Computed values of work function, surface energy and density of states near the Fermi level: films with (110) faces

Values of work function, surface energy and density of states near the Fermi level are given for 11 films with (110) faces. All were calculated with r2SCAN in the unnamed plane-wave code.

```
crystal,crystal structure,film,work function (eV),surface energy (J/m²),DOS within 0.2 eV of the Fermi level (states/eV per atom)
Hf3CN2(110),I4/mmm,4.6 Å,2.64,1.9,0.44
Ta2Nb4C3(110),C2/m,9.2 Å,3.24,3.4,0.53
HfTiSi4(110),F222,8.4 Å,4.10,2.2,0.54
GaIn(110),CsCl type,7.5 Å,4.14,0.3,0.45
FeNi(110),P4/mmm,3.5 Å,4.56,2.5,1.03
Nb4WMo5(110),P4/mmm,6.8 Å,4.62,3.0,1.11
TiAlRu2(110),P4/mmm,6.4 Å,4.63,2.6,0.80
Al2RhRu(110),P4/mmm,8.4 Å,4.71,2.4,0.48
Al2NiCu(110),P4/mmm,10.2 Å,4.72,1.5,0.33
Al2NiRu(110),P4/mmm,12.6 Å,4.84,2.2,0.43
Ag4TeSe5(110),I4/m,18.5 Å,4.97,0.4,0.49
```

- The surface energy is highest for Ta2Nb4C3(110) (3.4 J/m²) and lowest for GaIn(110) (0.3 J/m²).
- A higher surface energy mostly goes with a higher density of states near the Fermi level in this set.
- An exception is Al2NiRu(110): its surface energy is higher than that of Ag4TeSe5(110) (2.2 J/m² against 0.4 J/m²), but its density of states near the Fermi level is lower (0.43 states/eV per atom against 0.49 states/eV per atom).